# Table of crystals that contain oxygen with their effective hole mass and band gap

The table lists the effective hole mass and band gap of 9 crystals that contain oxygen, calculated with rSCAN in GPAW 26.7.0. The crystal structures come from an earlier relaxation with r2SCAN. Unlike the other columns, the mean atomic mass comes from the formula alone, not from the calculations.

| crystal | mean atomic mass (u) | hole mass (mₑ) | band gap (eV) |
|---|---|---|---|
| LaLuYScO6 (R3) | 54.4 | 1.36 | 4.4 |
| HfO2 (fluorite) | 70.2 | 0.71 | 4.3 |
| Si2GeSnO8 (Imm2) | 31.3 | 1.37 | 3.4 |
| HfPbO3 (P4mm) | 86.7 | 0.58 | 2.7 |
| Li2MoGeO6 (R-3) | 27.8 | 1.97 | 2.6 |
| PbZrO3 (P4mm) | 69.3 | 0.60 | 2.6 |
| ScNbO4 (P-4m2) | 33.6 | 1.30 | 2.3 |
| Ag3AsO3 (R3c) | 63.8 | 1.09 | 2.1 |
| LuNbO4 (P-4m2) | 55.3 | 1.48 | 1.8 |

The effective hole mass ranges from 0.58 mₑ for HfPbO3 to 1.97 mₑ for Li2MoGeO6. In most cases, a crystal with a higher mean atomic mass shows a smaller effective hole mass. Compare LuNbO4 with ScNbO4: the mean atomic mass is 55.3 u for LuNbO4 and 33.6 u for ScNbO4, while the effective hole mass is 1.48 mₑ and 1.30 mₑ. So the crystal with the higher mean atomic mass here has the larger effective hole mass.